The gap between filled and empty levels and maximum atomic spin moment shown below for 6 point defects in crystals that contain bromine were calculated with PBE+D3(BJ), with every run done in CP2K. All calculations start from structures previously relaxed with PBEsol.

| crystal | crystal structure | defect | gap between filled and empty levels (eV) | max. spin moment of an atom (μB) |
|---|---|---|---|---|
| Cs2SnBr6 | Fm-3m | 16.7% Se | 0.000 | 0.8 |
| BaBrF | P4/nmm | 12.5% Te | 0.000 | 0.8 |
| CdSbS2Br | C2/m | 25% Si | 0.403 | 0.5 |
| La2Br3Cl3 | Pm | 16.7% Se | 0.418 | 0.8 |
| BaIBr | – | I vacancy, sheet, cell of 35 atoms | 0.638 | 0.3 |
| Sr2H2BrCl | P4mm | H vacancy, cell of 23 atoms | 0.923 | 0.3 |

On the whole, the larger the maximum atomic spin moment, the smaller the gap between filled and empty levels. The rule does not hold for every pair. Although La2Br3Cl3 with 16.7% Se has the larger maximum atomic spin moment (0.8 μB, compared with 0.5 μB for CdSbS2Br with 25% Si), its gap between filled and empty levels of 0.418 eV is larger than the 0.403 eV of CdSbS2Br with 25% Si.